**Crystals that contain aluminium: volume per atom and minimum direct gap**

The table below lists the volume per atom and minimum direct gap of 10 crystals that contain aluminium, calculated with LDA in GPAW 26.7.0.

| crystal | structure | volume per atom (Å³) | minimum direct gap (eV) |
|---|---|---|---|
| Al3InSb4 | P-43m | 29.45 | 0.92 |
| AlCuSe2 | P6_3/mmc | 21.08 | 1.08 |
| GaAlP2 | I-42d | 20.09 | 1.46 |
| GaAlP2 | Pmn2_1 | 20.07 | 1.42 |
| Al2BAs3 | Imm2 | 19.08 | 0.89 |
| AlIn2N3 | P3m1 | 13.35 | 0.45 |
| AlSbO3 | P4mm | 11.05 | 1.98 |
| Al5InN6 | P3m1 | 11.00 | 1.60 |
| LuScAl2O6 | I-42m | 9.32 | 2.97 |
| Al2CoO4 | spinel | 9.22 | 0.48 |

The largest minimum direct gap in the table was found for LuScAl2O6, at 2.97 eV. The smallest minimum direct gap was that of AlIn2N3, at 0.45 eV. We found no clear connection between the minimum direct gap and the volume per atom of these crystals. Averaged over the 3 crystals that contain oxygen, the minimum direct gap was 1.81 eV. For the remaining crystals the mean was 1.12 eV. Volumes from LDA tend to be slightly smaller than measured ones, which makes the densities slightly too high.